Transverse speed of sound and shear modulus for a set of crystals of three elements

Listed here are transverse speed of sound and shear modulus for 7 crystals of three elements. They were obtained from calculations with UPET at the PET-OMat-S level. The mean atomic mass requires no calculation beyond the formula of each crystal.

```
crystal  structure  transverse speed of sound (km/s)  mean atomic mass (u)  shear modulus (GPa)
FeNiB8        C2/m                              5.29                    20                123.6
HfV2C3        Immm                              4.24                    53                154.0
Nb4AsP3       Pmm2                              3.86                    67                100.5
Al4CuRu     P4/mmm                              3.36                    45                 50.6
GaInP2        P3m1                              2.94                    62                 37.3
Ba4SeS3      Pm-3m                              2.31                    91                 23.3
Pb4Te3S      Pm-3m                              1.63                   155                 20.5
```

Of the crystals listed, HfV2C3 has the highest shear modulus, at 154.0 GPa, and Pb4Te3S the lowest, at 20.5 GPa. There is a tendency for the shear modulus to be higher in crystals whose transverse speed of sound is higher, with some exceptions. A counterexample is FeNiB8 against HfV2C3: its transverse speed of sound is higher (5.29 km/s against 4.24 km/s), but its shear modulus of 123.6 GPa is lower than the 154.0 GPa of HfV2C3.